Calculated Young's modulus, elastic constant C12, transverse speed of sound and mean nearest-neighbour distance of crystals that contain tungsten

Using PBEsol as implemented in the unnamed plane-wave code, the Young's modulus, elastic constant C12, transverse speed of sound and mean nearest-neighbour distance were computed for 10 crystals that contain tungsten. The table summarizes these values.

| crystal | structure | Young's modulus (GPa) | C12 (GPa) | transverse speed of sound (km/s) | mean nearest-neighbour distance (Å) |
|---|---|---|---|---|---|
| ZrWN2 | P-3m1 | 465.17 | 230 | 4.0 | 2.206 |
| WMo3 | P4/mmm | 350.69 | 228 | 3.3 | 2.716 |
| TaNbW2 | Heusler | 235.47 | 186 | 2.3 | 2.777 |
| TiWGe | P-62m | 190.02 | 182 | 2.5 | 2.583 |
| TaWMo2 | Heusler | 323.59 | 170 | 2.9 | 2.742 |
| W3Ge4 | I4/mmm | 366.17 | 159 | 3.4 | 2.639 |
| V2FeW | Heusler | 311.56 | 149 | 3.3 | 2.551 |
| TaWMoP3 | R3 | 349.93 | 135 | 3.6 | 2.459 |
| WMoSi2Ge2 | P4/mmm | 400.02 | 121 | 4.2 | 2.623 |
| Rb3W2Cl9 | P6_3/mmc | 19.01 | 9 | 1.3 | 2.622 |

Of all the entries, Rb3W2Cl9 shows the lowest Young's modulus and ZrWN2 the highest, with values of 19.01 GPa and 465.17 GPa respectively. In general, the Young's modulus is higher where the transverse speed of sound is higher, with some exceptions. A case that does not fit is that of TiWGe and TaNbW2. The transverse speed of sound is 2.5 km/s for TiWGe and 2.3 km/s for TaNbW2, and the Young's modulus is 190.02 GPa and 235.47 GPa, so the crystal with the higher transverse speed of sound here has the lower Young's modulus.